## Calculated lattice parameter a and refractive index of crystals of space group P3_121 that contain oxygen

The following table summarizes the lattice parameter a and refractive index of 6 crystals of space group P3_121 that contain oxygen, as calculated with Quantum ESPRESSO 7.5 at the PBEsol level.

| crystal | a (Å) | long-wavelength refractive index |
|---|---|---|
| SiO2 | 4.947 | 1.580 |
| Ga2O3 | 5.173 | 1.897 |
| Al2O3 | 5.063 | 1.674 |
| B2O3 | 4.346 | 1.701 |
| SnO2 | 5.228 | 1.982 |
| GeO2 | 4.988 | 1.785 |

A higher refractive index is generally accompanied by a larger lattice parameter a, although the trend is not strict. This tendency does not hold for B2O3 and SiO2. Although B2O3 has the higher refractive index of the two (1.701 against 1.580), its lattice parameter a, 4.346 Å, is smaller than that of SiO2, 4.947 Å. A steady increase of the lattice parameter a is observed down the group in the series B2O3 4.346 Å, Al2O3 5.063 Å, Ga2O3 5.173 Å.